## Mean nearest-neighbour distance and surface energy of films that contain zinc, calculated values

The table lists 17 films that contain zinc. For each, the mean nearest-neighbour distance and surface energy come from PET-OMat-S calculations run in UPET.

```
crystal             crystal structure    film  mean nearest-neighbour distance (Å)  surface energy (J/m²)
ZnCu2(100)                     I4/mmm   3.9 Å                                2.497                   1.48
MgZnO2(11-20)                     R3m   9.7 Å                                1.946                   1.12
Ti2ZnPd(110)                     P4mm   6.8 Å                                2.645                   1.59
ZnTe(110)                 zinc blende   4.3 Å                                2.598                   0.18
Zn3Cd2Te2S3(11-20)                R3m   4.2 Å                                2.419                   0.12
TiZn2Ni2Au(110)                  P4mm   4.2 Å                                2.492                   1.33
MnZnSe2(11-20)                   P3m1   8.1 Å                                2.456                   0.30
ZnCo(11-20)                   WC type   7.7 Å                                2.406                   1.41
Mg2Zn2CdS5(11-20)                 R3m   3.9 Å                                2.333                   0.33
Zn4CdTe4Se(100)                  Imm2   4.3 Å                                2.555                   0.18
ZnSiAsP(010)                       Cc  11.6 Å                                2.320                   0.72
CeZnSbO(100)                   P4/nmm   4.1 Å                                2.449                   0.44
BaZn2(001)                       Imma   8.2 Å                                2.832                   0.50
Mg2ZnO3(001)                     Immm   9.0 Å                                2.055                   2.01
Zn2TeS(11-20)                     R3m   6.1 Å                                2.390                   0.23
ZnSiN2(11-20)                     R3m   4.6 Å                                1.755                   1.33
ZnCu4(110)                       I4/m   8.2 Å                                2.494                   1.69
```

BaZn2(001) has the largest mean nearest-neighbour distance in the table (2.832 Å). The smallest mean nearest-neighbour distance belongs to ZnSiN2(11-20) (1.755 Å). Across these crystals, the surface energy says little about the mean nearest-neighbour distance.